### Calculated density and volume per atom for a set of crystals that contain cadmium

UPET calculations with PET-OMAD-S give the density and volume per atom of the 18 crystals that contain cadmium listed here. The mean atomic mass requires no calculation beyond the formula.

| crystal | structure | mean atomic mass (u) | density (g/cm³) | volume per atom (Å³) |
|---|---|---|---|---|
| ZrCd2 | I4/mmm | 105 | 8.6 | 20.3 |
| Cd6Te2Se3S | Cm | 100 | 5.6 | 29.4 |
| BeCdSi2As4 | I-4 | 60 | 4.7 | 21.2 |
| CdAg2GeS4 | Pmn2_1 | 66 | 4.9 | 22.3 |
| CdPt3 | Cu3Au type | 174 | 18.4 | 15.7 |
| CdSe | wurtzite | 96 | 5.6 | 28.2 |
| MgCd5As4 | P-42m | 89 | 5.9 | 25.1 |
| CdCu2SiTe4 | I-42m | 97 | 5.9 | 27.5 |
| ZnCdHgTe3 | P3m1 | 127 | 6.5 | 32.3 |
| V2Cd2O7 | C2/m | 40 | 4.7 | 14.0 |
| MgCdSe2 | I-42d | 74 | 4.5 | 27.1 |
| Cd6Se5S | P31m | 92 | 5.5 | 27.6 |
| Mg3Cd2O5 | I4/mmm | 38 | 5.6 | 11.1 |
| CdSeO3 | Pnma | 48 | 5.9 | 13.5 |
| Cd3Pt3Sn2 | Pm | 145 | 12.7 | 19.0 |
| CdS | R3m | 72 | 4.8 | 24.7 |
| Zn2Cd3S5 | Cm | 63 | 4.7 | 22.4 |
| Cd8SeS7 | P3m1 | 75 | 5.0 | 25.1 |

Where the mean atomic mass is higher, the density is usually higher too. The trend does not hold for MgCdSe2 and Mg3Cd2O5: with a higher mean atomic mass (74 u against 38 u), MgCdSe2 has a lower density (4.5 g/cm³ against 5.6 g/cm³). Although its atoms are heavier, MgCdSe2 is the less dense of the two. Its volume per atom is 27.1 Å³, against 11.1 Å³ for Mg3Cd2O5. A further exception is Cd8SeS7: its mean atomic mass is higher than that of CdSeO3 (75 u vs. 48 u), yet its density is lower (5.0 g/cm³ vs. 5.9 g/cm³). Cd8SeS7 is less dense than CdSeO3 despite its heavier atoms, because they take up more room (25.1 Å³ against 13.5 Å³ per atom). The density ranges from 4.5 g/cm³ for MgCdSe2 to 18.4 g/cm³ for CdPt3.